Crystals that contain lithium: band gap and volume per atom

Below you'll find band gap and volume per atom for 9 crystals that contain lithium. These are calculated values (r2SCAN, run in the unnamed code).

```
crystal                band gap (eV)  volume per atom (Å³)
NaLiAl2Se4 (C222_1)             3.22                 25.55
LiHg2Si2 (P4/mbm)               0.00                 19.58
NaLiS2 (P6_3/mmc)               1.66                 19.28
Li5MoAsPN (Pmmm)                0.00                 13.06
Ca4LiB3N6 (Im-3m)               2.73                 12.70
LiNb2O5 (Cmmm)                  0.00                 12.14
LiCr3O8 (Pnnm)                  1.31                 11.59
Li2MnFeAs2O8 (Pmc2_1)           0.70                 11.32
LiAlO2 (P6_3/mmc)               4.58                  9.70
```

The band gap and the volume per atom don't appear to be related in any obvious way here.